Runs in VASP with r2SCAN gave the maximum atomic spin moment and gap between filled and empty levels of the 9 point defects in crystals that contain oxygen listed in the table.

```
crystal    crystal structure                                      defect  max. spin moment of an atom (μB)  gap between filled and empty levels (eV)
MgO                rock salt                Mg vacancy, cell of 53 atoms                               0.2                                       0.0
Sc3InO6                   Cm                                    11.1% Zn                               0.2                                       0.1
HfO2                    Pbca                   P-doped, cell of 48 atoms                               0.3                                       0.9
Na2MgC2O6                R-3                   P-doped, cell of 44 atoms                               0.4                                       1.8
BaHf2PbO6               Pmm2                                     4.17% N                               0.5                                       1.0
Al2O3                   C2/m  Al vacancy (4-fold site), cell of 29 atoms                               0.7                                       0.6
Bi2SeO2               I4/mmm                                      10% Ru                               1.0                                       0.0
BaSrHf2O6               Cmmm                                      25% Fe                               3.6                                       0.0
MgZn4CdO6               P3m1                                    6.25% Mn                               4.4                                       0.1
```

Comparing the gap between filled and empty levels with the maximum atomic spin moment gave no clear pattern for this set.